The following table holds calculated maximum atomic spin moment and maximum gap near the Fermi level for 10 point defects in crystals that contain oxygen. We run all calculations with r2SCAN in VASP.

| crystal | crystal structure | defect | max. spin moment of an atom (μB) | max. gap near the Fermi level (eV) |
|---|---|---|---|---|
| Tl2O | – | 6.25% N, sheet | 0.490 | 0.760 |
| ZrO2 | P2_1/c | Ag-doped, cell of 24 atoms | 0.303 | 3.024 |
| MgV2O6 | C2/m | Mg-on-V antisite, cell of 27 atoms | 0.416 | 1.656 |
| CsIO3 | R3m | N-doped, cell of 45 atoms | 0.590 | 1.723 |
| YNbO4 | C2/c | Y-on-Nb antisite, cell of 24 atoms | 0.514 | 3.132 |
| LuAl2GaO6 | R3 | Al vacancy (site 2 of 2), cell of 39 atoms | 0.401 | 4.179 |
| HfVO4 | P2_1 | O vacancy (site 1 of 4), cell of 23 atoms | 1.741 | 1.383 |
| CsAuO | I4/mmm | 8.33% F | 0.177 | 0.832 |
| LaAlO3 | R-3c | 7.14% Pb | 0.311 | 2.786 |
| LiNbO3 | R3c | 12.5% Si | 0.403 | 3.267 |

At the top of the range for maximum gap near the Fermi level stands the Al vacancy in LuAl2GaO6 with 4.179 eV. At the bottom stands Tl2O with 6.25% N with 0.760 eV. Sorting by maximum atomic spin moment does not bring the maximum gap near the Fermi level values into any clear order.